The following values of the density, volume per atom and maximum zone-centre phonon frequency without LO shift refer to 7 crystals of four elements and were obtained from PET-OMat-S calculations performed with UPET.

| crystal | structure | density (g/cm³) | volume per atom (Å³) | max. phonon at Γ, no LO shift (cm⁻¹) |
|---|---|---|---|---|
| Zr2NbMoB8 | Pmmm | 6.6 | 9.656 | 772 |
| Ba2FeMoO6 | Fm-3m | 6.2 | 13.943 | 703 |
| Li2VAlO4 | Pmmn | 3.2 | 10.172 | 732 |
| Cs2NaMoF6 | Fm-3m | 4.5 | 18.430 | 472 |
| Rb2CaSnBr6 | P4/mmm | 3.4 | 39.375 | 191 |
| Zr2HfSnO8 | I-42m | 7.3 | 11.587 | 682 |
| AlFeCu3Pd3 | P-4m2 | 9.1 | 13.526 | 280 |

The maximum zone-centre phonon frequency without LO shift and the volume per atom tend to move in opposite directions: where the maximum zone-centre phonon frequency without LO shift is higher, the volume per atom is mostly smaller. One departure from this pattern concerns Ba2FeMoO6 and Zr2HfSnO8. The maximum zone-centre phonon frequency without LO shift of Ba2FeMoO6 is higher (703 cm⁻¹ against 682 cm⁻¹), while its volume per atom is larger (13.943 Å³ against 11.587 Å³). The 3 crystals that contain oxygen have a mean maximum zone-centre phonon frequency without LO shift of 706 cm⁻¹, against 429 cm⁻¹ for the remaining entries. The highest maximum zone-centre phonon frequency without LO shift in the table belongs to Zr2NbMoB8 (772 cm⁻¹), the lowest to Rb2CaSnBr6 (191 cm⁻¹).